### Calculated formation energy, volume per atom, density and maximum zone-centre phonon frequency without LO shift of crystals that contain scandium

Listed here are formation energy, volume per atom, density and maximum zone-centre phonon frequency without LO shift for 9 crystals that contain scandium. They were obtained from calculations with MACE 0.3.16 at the MACE-MPA-0 level.

```
crystal	formation energy (eV/atom)	volume per atom (Å³)	density (g/cm³)	max. phonon at Γ, no LO shift (cm⁻¹)
Sc2PbB2Se7 (R32)	-0.627	34.643	3.481	653
ScTe (NiAs type)	-1.198	25.601	5.596	181
ScTaGe4 (F222)	-0.349	16.866	8.474	283
Ba2Sc2CuO6 (I4/mmm)	-2.512	15.265	5.183	706
BaSc2SnO6 (R3)	-2.914	13.929	5.269	640
Y6ScBN8 (P2/m)	-1.209	13.595	5.354	599
ScInO3 (R-3c)	-2.570	12.752	5.411	605
ScAlN2 (P-6m2)	-1.474	11.722	3.540	631
YScAl2N4 (Pmmm)	-1.223	11.199	4.520	686
```

Of the crystals listed, Ba2Sc2CuO6 has the highest maximum zone-centre phonon frequency without LO shift, at 706 cm⁻¹, and ScTe the lowest, at 181 cm⁻¹. In general, the density is lower where the maximum zone-centre phonon frequency without LO shift is higher. The relation is a tendency, not a rule. The tendency does not hold for Ba2Sc2CuO6 compared with Sc2PbB2Se7. With a higher maximum zone-centre phonon frequency without LO shift (706 cm⁻¹, against 653 cm⁻¹ for Sc2PbB2Se7), Ba2Sc2CuO6 has a higher density, 5.183 g/cm³ against 3.481 g/cm³.